**Computed mean nearest-neighbour distance and density for crystals of space group Pa-3**

The table holds 6 crystals of space group Pa-3 with their mean nearest-neighbour distance and density, all calculated with vdW-DF-cx using SIESTA 5.4.2.

| crystal | mean nearest-neighbour distance (Å) | density (g/cm³) |
|---|---|---|
| N | 1.14 | 1.11 |
| GeS2 | 2.48 | 4.11 |
| MoP2 | 2.33 | 4.97 |
| RuSe2 | 2.50 | 7.91 |
| WS2 | 2.42 | 8.09 |
| OsSe2 | 2.50 | 10.54 |

Crystals with a higher density mostly have a larger mean nearest-neighbour distance as well, though not in every case. I note MoP2 as an exception. Against GeS2, it has the higher density (4.97 g/cm³ against 4.11 g/cm³), while its mean nearest-neighbour distance is smaller (2.33 Å against 2.48 Å).